The gap between filled and empty levels and distance to the site's neighbours of 6 point defects in crystals that contain strontium were calculated with PBEsol, using SIESTA, and are collected in the table.

| crystal | crystal structure | defect | gap between filled and empty levels (eV) | mean distance to neighbours (Å) |
|---|---|---|---|---|
| SrCl2 | fluorite | Ca-doped, cell of 48 atoms | 5.5 | 2.9015 |
| Ba2SrZr3O9 | P4/mmm | La-doped, cell of 30 atoms | 0.0 | 2.8798 |
| Sr3SiO | Pnma | 25% P | 0.0 | 2.8236 |
| SrLiIn3P4 | P-43m | 8.33% Cd | 0.0 | 2.6231 |
| BaSrHf2O6 | Cmmm | 8.33% N | 0.2 | 2.1296 |
| SrWO4 | I4_1/a | 12.5% N | 0.3 | 1.8551 |

Within the present data, the gap between filled and empty levels gives no clear indication of the distance to the site's neighbours.